The following volume per atom and density of 12 crystals of space group P-3m1 that contain selenium come from calculations I ran in VASP with PBE. Note on the table: the mean atomic mass is taken from the formula and is not a calculated quantity.

```
crystal	mean atomic mass (u)	volume per atom (Å³)	density (g/cm³)
W3Se2	142	17.91	13.16
Li3Se2	36	18.45	3.22
PdPt2Se3	122	18.68	10.87
Sn2SeS3	69	22.47	5.08
Ga2SnSe	84	23.37	5.99
MgCd3Se2	87	24.03	5.98
Ga3Se2	73	24.76	4.92
Cd4Se3	98	25.95	6.28
Sn3Se2	103	27.69	6.17
Cd2Se5	89	28.15	5.22
Sc2SnSe5	75	28.40	4.41
Sb3Se2	105	28.97	6.00
```

The density and the volume per atom do not follow each other in any clear way here. I compute density as the mean atomic mass over the volume per atom. For a mass in u and a volume in Å³, the factor 1.6605 converts the result to g/cm³. Ga2SnSe and Sb3Se2 have nearly the same density (5.99 g/cm³ and 6.00 g/cm³) but clearly different volume per atom (23.37 Å³ and 28.97 Å³). Of all entries, Sb3Se2 shows the largest volume per atom (28.97 Å³) and W3Se2 the smallest (17.91 Å³).